**Ionisation energy, mean nearest-neighbour distance and in-plane Young's modulus of sheets that contain tin**

Here we have 13 sheets that contain tin, and for each of them the ionisation energy, mean nearest-neighbour distance and in-plane Young's modulus as calculated with PBE. The calculations were run in GPAW.

```json
[
  {"crystal": "SnTe", "ionisation energy (eV)": 4.1, "mean nearest-neighbour distance (Å)": 2.9147, "in-plane Young's modulus (N/m)": 32.9},
  {"crystal": "Sn2SeS", "ionisation energy (eV)": 4.4, "mean nearest-neighbour distance (Å)": 2.6770, "in-plane Young's modulus (N/m)": 26.3},
  {"crystal": "PtSnTe4", "ionisation energy (eV)": 4.8, "mean nearest-neighbour distance (Å)": 2.7550, "in-plane Young's modulus (N/m)": 51.9},
  {"crystal": "MgSnO2", "ionisation energy (eV)": 5.0, "mean nearest-neighbour distance (Å)": 2.0647, "in-plane Young's modulus (N/m)": 50.1},
  {"crystal": "SnBi2Te4", "ionisation energy (eV)": 5.1, "mean nearest-neighbour distance (Å)": 3.1229, "in-plane Young's modulus (N/m)": 68.8},
  {"crystal": "GeSn2Se6", "ionisation energy (eV)": 5.9, "mean nearest-neighbour distance (Å)": 2.6329, "in-plane Young's modulus (N/m)": 60.0},
  {"crystal": "SnI2", "ionisation energy (eV)": 6.0, "mean nearest-neighbour distance (Å)": 3.2214, "in-plane Young's modulus (N/m)": 14.7},
  {"crystal": "SnPbI4", "ionisation energy (eV)": 6.1, "mean nearest-neighbour distance (Å)": 3.2334, "in-plane Young's modulus (N/m)": 14.0},
  {"crystal": "SnPbBr4", "ionisation energy (eV)": 6.5, "mean nearest-neighbour distance (Å)": 3.0386, "in-plane Young's modulus (N/m)": 14.6},
  {"crystal": "GeSnS4", "ionisation energy (eV)": 6.6, "mean nearest-neighbour distance (Å)": 2.4738, "in-plane Young's modulus (N/m)": 72.5},
  {"crystal": "GeSn2S6", "ionisation energy (eV)": 6.7, "mean nearest-neighbour distance (Å)": 2.4826, "in-plane Young's modulus (N/m)": 71.1},
  {"crystal": "SnS2", "ionisation energy (eV)": 6.8, "mean nearest-neighbour distance (Å)": 2.5950, "in-plane Young's modulus (N/m)": 66.1},
  {"crystal": "SnPbCl4", "ionisation energy (eV)": 6.8, "mean nearest-neighbour distance (Å)": 2.8971, "in-plane Young's modulus (N/m)": 16.2}
]
```

- As a rule, though not a strict one, the crystals with a larger mean nearest-neighbour distance are those with a lower in-plane Young's modulus.
- SnBi2Te4 does not fit this tendency: its mean nearest-neighbour distance is larger than that of Sn2SeS (3.1229 Å against 2.6770 Å), yet its in-plane Young's modulus is higher (68.8 N/m against 26.3 N/m).
- A second exception concerns SnS2 and MgSnO2. SnS2 has the larger mean nearest-neighbour distance, 2.5950 Å against 2.0647 Å, yet its in-plane Young's modulus is higher than that of MgSnO2, 66.1 N/m against 50.1 N/m.
- Grouping by whether they contain lead, we find a mean in-plane Young's modulus of 14.9 N/m for the 3 that do and 51.4 N/m for those that do not.